A comparison of change in volume per atom and maximum atomic spin moment for antimony-doped crystals that contain sulfur

The 10 antimony-doped crystals that contain sulfur in the table below are compared by their change in volume per atom and maximum atomic spin moment, which were computed with the unnamed code at the PBEsol level.

| crystal | crystal structure | defect | change in volume (%) | max. spin moment of an atom (μB) |
|---|---|---|---|---|
| Ga2TeS2 | I4_1md | Sb-doped, cell of 40 atoms | -0.2 | 0.348 |
| Mg2ZnSe2S | Cmc2_1 | Sb-doped, cell of 48 atoms | 1.1 | 0.264 |
| Mg2CdSeS2 | Cmc2_1 | Sb-doped, cell of 36 atoms | 1.5 | 0.303 |
| MgBe4Se4S | Imm2 | Sb-doped, cell of 50 atoms | 1.7 | 0.153 |
| ZnAg2SnS4 | Pmn2_1 | Sb-doped, cell of 32 atoms | 2.3 | 0.157 |
| AgCSN | C2/c | Sb-doped, cell of 32 atoms | 2.7 | 0.102 |
| ZnS | P6_3mc | Sb-doped, cell of 36 atoms | 2.9 | 0.313 |
| CdAg2SiS4 | Pmn2_1 | Sb-doped, cell of 32 atoms | 3.0 | 0.156 |
| MgCu2SiS4 | Pmn2_1 | Sb-doped, cell of 32 atoms | 3.3 | 0.135 |
| La3SO3 | R-3 | Sb-doped, cell of 28 atoms | 3.4 | 0.025 |

The maximum atomic spin moment ranges from 0.025 μB for Sb-doped La3SO3, which has the smallest maximum atomic spin moment, up to 0.348 μB for Sb-doped Ga2TeS2, which has the largest maximum atomic spin moment. In most cases, the crystals with a larger change in volume per atom are the ones whose maximum atomic spin moment is smaller, so the two properties tend to change in opposite directions. An example that breaks the trend is Sb-doped ZnS, whose change in volume per atom of 2.9 % is larger than the 1.7 % of Sb-doped MgBe4Se4S, but whose maximum atomic spin moment of 0.313 μB is larger than the 0.153 μB of Sb-doped MgBe4Se4S.